The table below lists the Fermi velocity, volume per atom and density of states near the Fermi level of 15 crystals of space group P4/mmm, calculated with PBEsol in the unnamed code. The mean atomic mass is obtained from the composition and does not depend on the calculations.

\begin{tabular}{lrrrr}
\hline
crystal & mean atomic mass (u) & mean Fermi velocity (×10⁵ m/s) & volume per atom (Å³) & DOS within 0.2 eV of the Fermi level (states/eV per atom) \\
\hline
SrLiO2 & 32 & 2.401 & 12.97 & 0.8 \\
Al2CoNi & 43 & 3.826 & 11.53 & 0.6 \\
Ga2PN & 46 & 5.449 & 13.25 & 0.4 \\
Fe3Co & 57 & 3.036 & 11.02 & 0.7 \\
HfTiB2 & 62 & 6.154 & 12.59 & 0.6 \\
TiTaCN & 64 & 7.960 & 10.17 & 0.3 \\
Mg2AgPd & 66 & 9.519 & 16.63 & 0.3 \\
Ru2SiGe & 76 & 8.613 & 12.91 & 0.2 \\
Ti2AlIr & 79 & 3.105 & 15.15 & 1.0 \\
CoCuAg2 & 85 & 3.248 & 13.88 & 0.9 \\
Ti2PtRh & 98 & 3.372 & 14.94 & 1.2 \\
CdPbSeS & 108 & 6.710 & 24.18 & 0.2 \\
ZnPtTeSe & 117 & 9.777 & 19.81 & 0.3 \\
FePt & 125 & 5.107 & 13.42 & 0.6 \\
CdPt & 154 & 10.193 & 16.63 & 0.3 \\
\hline
\end{tabular}

There is a general tendency for the mean atomic mass to be higher in crystals with a larger volume per atom. One departure from the trend concerns SrLiO2 and TiTaCN. With a volume per atom of 12.97 Å³, SrLiO2 lies above TiTaCN at 10.17 Å³, but its mean atomic mass, 32 u, is lower than that of TiTaCN, 64 u.

The largest volume per atom in the table belongs to CdPbSeS (24.18 Å³), the smallest to TiTaCN (10.17 Å³). Although the volume per atom is almost identical for Ga2PN (13.25 Å³) and FePt (13.42 Å³), the mean atomic mass is 46 u for the former and 125 u for the latter.